### Bulk modulus and density of crystals of space group C2

Below are the bulk modulus and density of 11 crystals of space group C2. Each value was computed with Stillinger-Weber in LAMMPS.

| crystal | bulk modulus (GPa) | density (g/cm³) |
|---|---|---|
| Zn5Te2S3 | 88 | 4.824 |
| Zn4Te2SeS | 82 | 5.229 |
| Zn6Te4SeS | 74 | 5.404 |
| Zn2Cd4TeS5 | 66 | 4.902 |
| Hg6TeS5 | 63 | 7.824 |
| Zn6Te5Se | 60 | 5.610 |
| Zn2Cd4Te3S3 | 59 | 5.351 |
| Zn2Cd4Te4SeS | 51 | 5.665 |
| Cd4Hg2Te4SeS | 47 | 6.516 |
| ZnCd6Hg3Te8Se2 | 46 | 6.541 |
| ZnCd4Hg3Te8 | 44 | 6.697 |

The bulk modulus is highest for Zn5Te2S3 (88 GPa) and lowest for ZnCd4Hg3Te8 (44 GPa). There is a general tendency for the bulk modulus to be lower where the density is higher. Compare Hg6TeS5 (density 7.824 g/cm³, bulk modulus 63 GPa) with Zn2Cd4Te4SeS (density 5.665 g/cm³, bulk modulus 51 GPa). The density is higher for Hg6TeS5, but the bulk modulus is higher, contrary to the tendency.